Entries: 18 crystals that contain phosphorus. Columns: Poisson's ratio, minimum optical phonon frequency and Debye temperature, as calculated with PBEsol in GPAW.

| crystal | structure | Poisson's ratio | min. optical phonon at Γ (cm⁻¹) | elastic Debye temperature (K) |
|---|---|---|---|---|
| KSnPBr2 | P-6m2 | 0.360 | -225.3 | 161.4 |
| In4Sb3P | P-43m | 0.298 | 40.4 | 211.4 |
| AlIn2Sb2P | Cm | 0.286 | 46.4 | 250.4 |
| AlIn5P6 | P-4m2 | 0.291 | 48.4 | 318.0 |
| In4SbP3 | P-43m | 0.298 | 52.5 | 258.0 |
| In3AsP2 | I-4m2 | 0.294 | 53.2 | 274.8 |
| Al4SbAs2P | Pm | 0.272 | 53.2 | 371.6 |
| Al2InSbP2 | I-4m2 | 0.279 | 67.0 | 339.1 |
| MgSnAsP | I2_12_12_1 | 0.314 | 68.3 | 274.2 |
| GaP | wurtzite | 0.261 | 72.2 | 421.4 |
| Al6As5P | Cm | 0.272 | 72.8 | 398.7 |
| AlInP2 | R3m | 0.286 | 74.9 | 375.0 |
| Al4As3P | I-42m | 0.272 | 98.7 | 408.6 |
| KMgP | P4/nmm | 0.228 | 107.5 | 362.0 |
| NaLi5P2 | P3m1 | 0.202 | 112.7 | 546.9 |
| LuCoCuP2 | I-4m2 | 0.286 | 128.3 | 420.6 |
| AlB2AsP2 | I-4m2 | 0.213 | 142.1 | 676.7 |
| BPO4 | I-4 | 0.115 | 226.1 | 687.1 |

The minimum optical phonon frequency and the Debye temperature tend to rise together, with some exceptions. The comparison between KMgP and GaP breaks the pattern. The minimum optical phonon frequency is 107.5 cm⁻¹ for KMgP and 72.2 cm⁻¹ for GaP, but the Debye temperature of KMgP, 362.0 K, is lower than the 421.4 K found for GaP.

A further exception: MgSnAsP has the higher minimum optical phonon frequency (68.3 cm⁻¹ against 53.2 cm⁻¹), yet its Debye temperature is lower than that of Al4SbAs2P (274.2 K against 371.6 K). The minimum optical phonon frequency is highest for BPO4 and lowest for KSnPBr2, at 226.1 cm⁻¹ and -225.3 cm⁻¹. Any frequency listed below zero is imaginary, which means this form of the structure is not stable.